Crystals that contain aluminium and their band gaps

The table below lists the band gaps of 13 crystals that contain aluminium, calculated with SCAN in VASP 6.6.1. Before these calculations, all structures had been relaxed with PBE. No calculation is needed for the mean atomic mass, which is determined by the formula.

| crystal | band gap (eV) | mean atomic mass (u) |
|---|---|---|
| TiTaAl2Ru4 (P4/mmm) | 0.0 | 86 |
| AlMo6Ge (Pm-3) | 0.0 | 84 |
| Al7CoW4 (Imm2) | 0.0 | 82 |
| Al2NiCu2Ag (P4mm) | 0.0 | 58 |
| CeAl2PbO6 (R32) | 0.5 | 50 |
| Al4CuAg (P4/mmm) | 0.0 | 47 |
| Al2Ga2AsP3 (R3m) | 1.5 | 45 |
| Al3Ni (I4/mmm) | 0.0 | 35 |
| CdAl2O4 (spinel) | 3.2 | 33 |
| Sc2Al3GaN6 (P4mm) | 1.2 | 27 |
| Al5GaN6 (Cm) | 4.1 | 24 |
| Al2O3 (C2/m) | 5.2 | 20 |
| AlH2F (P4/mmm) | 2.7 | 12 |

On the whole, the mean atomic mass runs against the band gap, with a larger band gap usually accompanied by a lower mean atomic mass. Compared with Al3Ni, CeAl2PbO6 has the larger band gap (0.5 eV against 0.0 eV), but its mean atomic mass, 50 u, is higher than the 35 u of Al3Ni. Al5GaN6 and AlH2F also depart from the tendency. The band gap of Al5GaN6 is larger (4.1 eV versus 2.7 eV), but its mean atomic mass of 24 u is higher than the 12 u of AlH2F. Split by whether they contain oxygen, the crystals give mean values of band gap of 3.0 eV for the 3 that do and 0.9 eV for those that do not.

These results say nothing about whether each crystal can be made. Several exist only on paper.